Survey of formation energy, elastic constant C11 and Debye temperature across crystals that contain thorium

The table below lists the formation energy, elastic constant C11 and Debye temperature of 8 crystals that contain thorium, calculated with PBEsol in the unnamed plane-wave code.

<table>
<tr><th>crystal</th><th>structure</th><th>formation energy (eV/atom)</th><th>C11 (GPa)</th><th>elastic Debye temperature (K)</th></tr>
<tr><td>ThAl4C4</td><td>I4/m</td><td>-0.23</td><td>313.2</td><td>607.9</td></tr>
<tr><td>ThB12</td><td>Fm-3m</td><td>-0.27</td><td>476.1</td><td>999.0</td></tr>
<tr><td>Th5Sn3</td><td>P6_3/mcm</td><td>-0.51</td><td>142.9</td><td>199.8</td></tr>
<tr><td>ThIr2</td><td>cubic Laves</td><td>-0.80</td><td>307.1</td><td>273.2</td></tr>
<tr><td>ThPd2Ge2</td><td>I4/mmm</td><td>-0.86</td><td>197.6</td><td>276.9</td></tr>
<tr><td>ThNi2Si2</td><td>I4/mmm</td><td>-0.91</td><td>275.0</td><td>404.9</td></tr>
<tr><td>ThPtSn</td><td>half-Heusler</td><td>-1.06</td><td>200.7</td><td>222.7</td></tr>
<tr><td>ThGeSe</td><td>I4/mmm</td><td>-1.32</td><td>167.9</td><td>284.4</td></tr>
</table>

A positive relation between elastic constant C11 and Debye temperature is apparent. Crystals whose elastic constant C11 is higher generally have a higher Debye temperature, though not in every case. An exception is ThIr2. Its elastic constant C11 (307.1 GPa) is higher than that of ThGeSe (167.9 GPa), yet its Debye temperature, 273.2 K, is lower than the 284.4 K of ThGeSe. With elastic constant C11 values of 313.2 GPa and 307.1 GPa, ThAl4C4 and ThIr2 are almost indistinguishable in this respect, whereas their Debye temperature values, 607.9 K and 273.2 K, are clearly distinct.